### Calculated effective electron mass and formation energy for crystals that contain zirconium

Listed below are effective electron mass and formation energy of 9 crystals that contain zirconium. All values were calculated with rSCAN using VASP.

| crystal | structure | electron mass (mₑ) | formation energy (eV/atom) |
|---|---|---|---|
| ZrHfPb2Se6 | Cm | 0.573 | -1.02 |
| Zr2Hf3O10 | I4/mmm | 1.046 | -3.83 |
| ZrHfO4 | R-3m | 1.110 | -3.82 |
| ZrHfSe2O2 | Pmm2 | 0.279 | -2.48 |
| Zr2HfO6 | P-3m1 | 0.950 | -3.80 |
| BaSc2ZrO6 | P4/mmm | 0.836 | -3.22 |
| ZrSnO4 | Pnc2 | 0.584 | -2.82 |
| Zr2SnPb3O9 | Amm2 | 0.388 | -2.39 |
| ZrGeO4 | R-3m | 0.624 | -2.42 |

As a rule, though not in every case, the crystals with a larger effective electron mass have a lower formation energy. ZrHfPb2Se6 and ZrHfSe2O2 go against this tendency. The effective electron mass of ZrHfPb2Se6 is 0.573 mₑ and that of ZrHfSe2O2 is 0.279 mₑ, but the formation energy of ZrHfPb2Se6, -1.02 eV/atom, is higher than that of ZrHfSe2O2, -2.48 eV/atom. ZrHfPb2Se6 and ZrSnO4 have nearly the same effective electron mass, 0.573 mₑ and 0.584 mₑ, but clearly different formation energies, -1.02 eV/atom and -2.82 eV/atom.